## Crystals that contain sulfur: volume per atom and band gap

For 10 crystals that contain sulfur, the volume per atom and band gap were calculated with r2SCAN using VASP 6.6.1. The results are given in the table. The column of mean atomic masses follows from the formulas and requires no calculation of the crystals.

```
crystal,structure,volume per atom (Å³),band gap (eV),mean atomic mass (u)
NbMoS3,P2_1/m,17.353,0.000,57.0
Ta2CuAgS6,Cmmm,19.821,0.000,72.6
Ti4TeS3,P-6m2,16.349,0.000,51.9
K2Sb4S7,C2/c,27.977,1.763,60.7
HfPbS3,cubic perovskite,24.096,1.014,96.4
AlGaTeS2,Cc,25.800,2.393,57.7
Cd3SeS2,R3,26.578,1.366,80.1
Mg4Te3S,P-4m2,30.496,2.704,64.0
Ba4Ti3SnS12,I4mm,23.469,0.213,59.8
In2S3,P-3m1,23.567,1.122,65.2
```

The 3 crystals that contain tellurium have a mean band gap of 1.699 eV, compared with 0.783 eV for the others. A larger band gap is mostly accompanied by a larger volume per atom in this table. AlGaTeS2 and K2Sb4S7 do not follow this trend. AlGaTeS2 has the larger band gap (2.393 eV against 1.763 eV), but its volume per atom is smaller (25.800 Å³ against 27.977 Å³).